Here are 9 crystals that contain titanium, each with its density of states near the Fermi level, density and mean nearest-neighbour distance as calculated by PBEsol. The calculations were run in VASP.

| crystal | structure | DOS within 0.2 eV of the Fermi level (states/eV per atom) | density (g/cm³) | mean nearest-neighbour distance (Å) |
|---|---|---|---|---|
| Ti3Ta2WSi2 | Pm | 1.223 | 9.9 | 2.608 |
| ScTi6V | P-6m2 | 1.126 | 4.7 | 2.833 |
| HfTi8 | Amm2 | 0.961 | 6.1 | 2.679 |
| TiCoNiSi2 | I-4m2 | 0.766 | 5.9 | 2.331 |
| Ti2AlCu | P2_1/m | 0.747 | 5.2 | 2.619 |
| Ti3VSi2Ge2 | Pm | 0.527 | 5.6 | 2.486 |
| TiW3CN3 | P3m1 | 0.448 | 13.5 | 2.152 |
| LaYTi2O6 | Fm-3m | 0.386 | 6.0 | 2.098 |
| Ti4TaC5 | R-3m | 0.220 | 7.1 | 2.157 |

As a rule of thumb, the density of states near the Fermi level follows the mean nearest-neighbour distance here. A crystal whose mean nearest-neighbour distance is larger mostly has a density of states near the Fermi level that is higher. One exception is HfTi8. Its mean nearest-neighbour distance of 2.679 Å is larger than the 2.608 Å of Ti3Ta2WSi2, but its density of states near the Fermi level, at 0.961 states/eV per atom, is lower than that of Ti3Ta2WSi2, at 1.223 states/eV per atom. The crystals Ti3Ta2WSi2 and Ti2AlCu have nearly the same mean nearest-neighbour distance, 2.608 Å and 2.619 Å, yet their density of states near the Fermi level differs clearly: 1.223 states/eV per atom against 0.747 states/eV per atom.